## Calculated band gap, density and volume per atom of crystals of space group P2/c

This table contains band gap, density and volume per atom of 8 crystals of space group P2/c. The values come from r2SCAN+D3(BJ) calculations run in the unnamed code. Mean atomic mass is given for reference and is fixed by the formula of each crystal.

```
crystal    mean atomic mass (u)  band gap (eV)  density (g/cm³)  volume per atom (Å³)
CaCuAuSn2                   108           0.00             7.98                  22.4
YTaO4                        56           4.59             7.60                  12.2
ScTaO4                       48           4.70             6.95                  11.6
ScNbO4                       34           4.01             4.84                  11.5
TeH8C13                      13           2.26             1.93                  11.4
H8SeC13                      11           2.48             1.73                  10.6
H8C13O                        8           2.71             1.46                   9.3
H8C13S                        9           2.60             1.45                  10.2
```

ScTaO4 has the largest band gap, at 4.70 eV. CaCuAuSn2 has the smallest, at 0.00 eV. Within this set, band gap does not follow density in any clear way. The mean band gap is 4.00 eV among the 4 crystals that contain oxygen and 1.83 eV among the rest.